## Table of lattice parameter c and lattice parameter b for crystals of space group Pccm

PBE calculations in VASP 6.6.1 give the lattice parameter c and lattice parameter b of the 6 crystals of space group Pccm listed here.

| crystal | c (Å) | b (Å) |
|---|---|---|
| Mn4NiP | 4.70 | 5.54 |
| Cr4PtSi | 4.93 | 5.69 |
| NaCuH2O2 | 6.26 | 5.82 |
| NaCuH2S2 | 6.46 | 6.53 |
| NaCuH2Se2 | 6.71 | 6.50 |
| NaCuTe2H2 | 7.05 | 6.69 |

Crystals with a larger lattice parameter c mostly have a larger lattice parameter b as well. One exception is NaCuH2Se2. Its lattice parameter c is larger than that of NaCuH2S2, 6.71 Å against 6.46 Å, but its lattice parameter b is smaller, 6.50 Å against 6.53 Å.